Calculated with PET-OMat-S in UPET: volume per atom, density and formation energy for 7 crystals of space group P6/mmm that contain cobalt. The mean atomic mass is fixed by the formula and is not a result of the runs.

```
crystal   volume per atom (Å³)  density (g/cm³)  formation energy (eV/atom)  mean atomic mass (u)
TiCo6Ge6                12.973            8.243                     -0.2927                    64
YCo4B                   12.270            7.566                     -0.2910                    56
MgGa6Co6                13.438            7.569                     -0.2013                    61
GdCo3Ni2                13.803            9.052                     -0.1553                    75
LuCo5                   13.361            9.727                     -0.1297                    78
CaMg9Co2                22.472            2.320                      0.0729                    31
CeCo3Ag2                16.809            8.770                      0.1386                    89
```

On the whole, volume per atom follows formation energy: the higher the formation energy, the larger the volume per atom, with exceptions. Compare YCo4B and TiCo6Ge6. YCo4B has a higher formation energy (-0.2910 eV/atom vs -0.2927 eV/atom), but its volume per atom is smaller: 12.270 Å³ vs 12.973 Å³. CaMg9Co2 has the largest volume per atom at 22.472 Å³. YCo4B has the smallest volume per atom at 12.270 Å³.